# The maximum atomic spin moment and maximum gap near the Fermi level of point defects in crystals that contain chlorine

The values in the table are the maximum atomic spin moment and maximum gap near the Fermi level of 6 point defects in crystals that contain chlorine, each calculated with PBEsol in CP2K. Before these calculations, the crystal structures had been relaxed with PBE.

| crystal | crystal structure | defect | max. spin moment of an atom (μB) | max. gap near the Fermi level (eV) |
|---|---|---|---|---|
| CsRbZrCl6 | F-43m | Cs vacancy, cell of 35 atoms | 0.0 | 3.620 |
| Rb2CaSnCl6 | R3 | Rb vacancy (site 1 of 2), cell of 29 atoms | 0.3 | 2.975 |
| Ca3PCl3 | Pm-3m | Ge-doped, cell of 28 atoms | 0.6 | 1.259 |
| NaLiBrCl | R3m | Te-doped, −1.5% biaxial strain in the (0001) plane, cell of 28 atoms | 0.7 | 2.677 |
| LaCl3 | P6_3/m | Se-doped, cell of 24 atoms | 0.8 | 2.684 |
| Li2BrCl | P4/mmm | Li interstitial, cell of 33 atoms | 0.9 | 4.263 |

Across these crystals, the maximum atomic spin moment and the maximum gap near the Fermi level appeared to vary independently. The maximum atomic spin moment ranged from 0.0 μB for the Cs vacancy in CsRbZrCl6 to 0.9 μB for the Li interstitial in Li2BrCl.